**A table of films with (001) faces with their work function and density of states near the Fermi level**

For 10 films with (001) faces, the work function and density of states near the Fermi level given below were calculated with RPBE using SIESTA 5.4.2. A relaxation with PBEsol preceded these calculations and fixed the structures.

<table>
<tr><th>crystal</th><th>crystal structure</th><th>film</th><th>work function (eV)</th><th>DOS within 0.2 eV of the Fermi level (states/eV per atom)</th></tr>
<tr><td>PtBi2(001)</td><td>Pa-3</td><td>6.7 Å</td><td>3.94</td><td>0.31</td></tr>
<tr><td>RuO2(001)</td><td>Pa-3</td><td>9.6 Å</td><td>4.77</td><td>0.46</td></tr>
<tr><td>Ta2NbSi6(001)</td><td>C222</td><td>6.6 Å</td><td>3.90</td><td>0.82</td></tr>
<tr><td>NiSi(001)</td><td>P2_13</td><td>8.9 Å</td><td>4.52</td><td>0.32</td></tr>
<tr><td>CoNi2Si6(001)</td><td>Immm</td><td>11.3 Å</td><td>4.64</td><td>0.22</td></tr>
<tr><td>PdPtSiGe(001)</td><td>P2_1/m</td><td>18.2 Å</td><td>4.27</td><td>0.28</td></tr>
<tr><td>Al4Ni3(001)</td><td>C2/m</td><td>6.2 Å</td><td>4.11</td><td>0.64</td></tr>
<tr><td>NiGe(001)</td><td>Pnma</td><td>8.6 Å</td><td>4.18</td><td>0.48</td></tr>
<tr><td>TiSi(001)</td><td>Pnma</td><td>9.9 Å</td><td>3.69</td><td>0.84</td></tr>
<tr><td>Ta6Mo(001)</td><td>C2/m</td><td>21.7 Å</td><td>3.15</td><td>1.07</td></tr>
</table>

Comparing any two crystals, the one with the higher density of states near the Fermi level usually has the smaller work function. RuO2(001) and PdPtSiGe(001) go against this tendency: RuO2(001) has the higher density of states near the Fermi level (0.46 states/eV per atom against 0.28 states/eV per atom), yet its work function, 4.77 eV, is larger than that of PdPtSiGe(001), 4.27 eV.

NiGe(001) and PtBi2(001) form a further exception: NiGe(001) has the higher density of states near the Fermi level (0.48 states/eV per atom against 0.31 states/eV per atom), yet its work function of 4.18 eV is larger than the 3.94 eV of PtBi2(001). Among these crystals, CoNi2Si6(001) has the lowest density of states near the Fermi level, 0.22 states/eV per atom, while that of Ta6Mo(001) is highest, 1.07 states/eV per atom.